### Crystals that contain selenium: mean nearest-neighbour distance and density

For this report I calculated the mean nearest-neighbour distance and density of 11 crystals that contain selenium, using PET-OMAD-S in UPET 0.3.1, and the results are gathered in the table below. The mean atomic mass in the table is not a calculated result, as it follows directly from the chemical formula.

```
crystal,structure,mean atomic mass (u),mean nearest-neighbour distance (Å),density (g/cm³)
TeSeO6,P6/mmm,37.82,1.8738,4.460
Zn2SeS,F-43m,60.45,2.3558,4.837
ZnCd3Se2S2,Pmm2,78.08,2.4662,5.217
MgZn2Te2Se,Imm2,81.54,2.5749,4.915
Cd2SeS,R-3m,83.96,2.7419,6.629
Zr3HfSe8,P1,90.33,2.6362,6.707
PtGe3TeSe3,P4/mmm,97.19,2.7276,7.704
Cd4Te3Se,C2/m,113.93,2.8902,7.315
BiSb3Te5Se,Cm,129.12,2.9705,6.926
Zn2Hg4Te3Se3,Pm,129.40,2.6008,7.337
Pb3TeSe2,P2_1/m,151.19,3.0798,8.359
```

Broadly speaking, the mean nearest-neighbour distance and the mean atomic mass rise together, though there are some exceptions. One exception concerns Cd2SeS and Zn2Hg4Te3Se3. The mean nearest-neighbour distance is larger for Cd2SeS (2.7419 Å) than for Zn2Hg4Te3Se3 (2.6008 Å), while the mean atomic mass of Cd2SeS, at 83.96 u, is lower than that of Zn2Hg4Te3Se3, at 129.40 u. Although the mean nearest-neighbour distance of MgZn2Te2Se (2.5749 Å) is very close to that of Zn2Hg4Te3Se3 (2.6008 Å), the mean atomic mass is quite different: 81.54 u against 129.40 u.